## Longitudinal speed of sound, bulk modulus and Poisson's ratio for a set of crystals that contain palladium

For 14 crystals that contain palladium, the longitudinal speed of sound, bulk modulus and Poisson's ratio given below were obtained from MACE-MPA-0 calculations carried out in MACE. Of the quantities in the table, the mean atomic mass alone is fixed by the formula and is not a calculated result.

| crystal | structure | longitudinal speed of sound (km/s) | bulk modulus (GPa) | Poisson's ratio | mean atomic mass (u) |
|---|---|---|---|---|---|
| Ta3Pd | Pm-3n | 4.42 | 213.0 | 0.3471 | 162 |
| FePdPt2 | P4/mmm | 4.72 | 219.3 | 0.3153 | 138 |
| In4AuPdSb4 | C222 | 2.80 | 49.3 | 0.4035 | 125 |
| ScTaPd2Sn2 | R3m | 4.38 | 120.1 | 0.3522 | 113 |
| Co2PdPt | P2_1/m | 4.99 | 208.3 | 0.3225 | 105 |
| Ni2PdPt | Cmmm | 4.86 | 202.0 | 0.3243 | 105 |
| MnFePdPt | Cmmm | 4.53 | 157.2 | 0.3231 | 103 |
| NiCuPd4Sn2 | Pmmm | 4.41 | 133.6 | 0.3304 | 98 |
| Sr2Pd4SbAs2P | P4mm | 3.85 | 72.9 | 0.3412 | 90 |
| NiPdGe2 | P4mm | 4.01 | 106.6 | 0.3904 | 78 |
| NiPd2IrSi4 | Pm | 5.46 | 162.4 | 0.3114 | 72 |
| MnCoNiPd | Pmm2 | 5.40 | 162.8 | 0.3019 | 70 |
| PdS | rock salt | 4.58 | 112.9 | 0.3904 | 69 |
| PdPtSi4 | Fdd2 | 5.72 | 158.3 | 0.3447 | 69 |

Bulk modulus and longitudinal speed of sound are positively correlated in this set: crystals whose bulk modulus is higher mostly have a higher longitudinal speed of sound. Compared with PdPtSi4, Ta3Pd combines a higher bulk modulus (213.0 GPa versus 158.3 GPa) with a lower longitudinal speed of sound (4.42 km/s versus 5.72 km/s), contrary to the tendency stated above. No crystal in the table exceeds the bulk modulus of FePdPt2 (219.3 GPa), and none falls below that of In4AuPdSb4 (49.3 GPa). MnFePdPt and PdPtSi4 have nearly the same bulk modulus (157.2 GPa and 158.3 GPa) but clearly different longitudinal speeds of sound (4.53 km/s and 5.72 km/s). The mean bulk modulus is 189.0 GPa for the 5 crystals that contain platinum and 126.0 GPa for all other crystals in the table.